This table holds calculated values of the mean nearest-neighbour distance, Poisson's ratio and maximum zone-centre phonon frequency without LO shift for 12 crystals that contain iridium. The calculations were done in MACE 0.3.16 at the MACE-MPA-0 level.

<table>
<tr><th>crystal</th><th>structure</th><th>mean nearest-neighbour distance (Å)</th><th>Poisson's ratio</th><th>max. phonon at Γ, no LO shift (cm⁻¹)</th></tr>
<tr><td>Mn5ZnIr2</td><td>Amm2</td><td>2.6070</td><td>0.204</td><td>229.71</td></tr>
<tr><td>Mn6NiIr</td><td>P-6m2</td><td>2.4976</td><td>0.226</td><td>228.81</td></tr>
<tr><td>Fe4NiPtIr2</td><td>C2/m</td><td>2.6030</td><td>0.291</td><td>233.29</td></tr>
<tr><td>PdIrSi2</td><td>Pmn2_1</td><td>2.4171</td><td>0.310</td><td>375.63</td></tr>
<tr><td>TaPtIrW</td><td>Pmm2</td><td>2.7744</td><td>0.330</td><td>151.70</td></tr>
<tr><td>NiCuIr2</td><td>I4/mmm</td><td>2.6224</td><td>0.331</td><td>226.02</td></tr>
<tr><td>NiPtIr6</td><td>P-6m2</td><td>2.6938</td><td>0.337</td><td>185.88</td></tr>
<tr><td>Al4Ni2CuIr</td><td>Pmm2</td><td>2.4993</td><td>0.342</td><td>352.75</td></tr>
<tr><td>Co2NiIrSi8</td><td>C2/m</td><td>2.3270</td><td>0.366</td><td>370.78</td></tr>
<tr><td>TaAl2Ir</td><td>I-4m2</td><td>2.7635</td><td>0.373</td><td>326.45</td></tr>
<tr><td>TiIrAs</td><td>half-Heusler</td><td>2.5826</td><td>0.398</td><td>226.98</td></tr>
<tr><td>Ir2RuSi6</td><td>P-3m1</td><td>2.4587</td><td>0.463</td><td>325.97</td></tr>
</table>

If we compare the maximum zone-centre phonon frequency without LO shift with the Poisson's ratio, no consistent pattern appears for these crystals. Although Mn6NiIr and TiIrAs share nearly the same maximum zone-centre phonon frequency without LO shift, 228.81 cm⁻¹ and 226.98 cm⁻¹, they differ clearly in Poisson's ratio, which is 0.226 for Mn6NiIr and 0.398 for TiIrAs.

We should keep in mind that these results do not show whether each crystal can be made. Some are known only from calculations.